For 9 crystals that contain niobium we calculated transverse speed of sound and density of states near the Fermi level with PBEsol, using VASP 6.6.1, and collected the results in the table.

| crystal | transverse speed of sound (km/s) | DOS within 0.2 eV of the Fermi level (states/eV per atom) |
|---|---|---|
| NbTe2 (CdI2 type) | 1.988 | 0.7 |
| NbCo (CsCl type) | 2.396 | 1.0 |
| TaNb2Ru2W (P4mm) | 2.505 | 0.8 |
| Nb2WMo (Cmmm) | 2.747 | 0.6 |
| NbPdSi (P-62m) | 3.513 | 0.8 |
| HfNbCN (P4/mmm) | 4.250 | 0.4 |
| Nb2NiSi2 (Immm) | 4.327 | 0.3 |
| ZrTiNbN3 (I4mm) | 4.718 | 0.4 |
| NbVBC (P3m1) | 4.854 | 0.5 |

- The highest transverse speed of sound in the table belongs to NbVBC, at 4.854 km/s. At the other end is NbTe2, with 1.988 km/s.
- There is a tendency for the transverse speed of sound to be lower in crystals whose density of states near the Fermi level is higher.
- Compare NbVBC with Nb2NiSi2. With 0.5 states/eV per atom, NbVBC has a higher density of states near the Fermi level than Nb2NiSi2 (0.3 states/eV per atom), and still its transverse speed of sound of 4.854 km/s is higher than that of Nb2NiSi2, which is 4.327 km/s.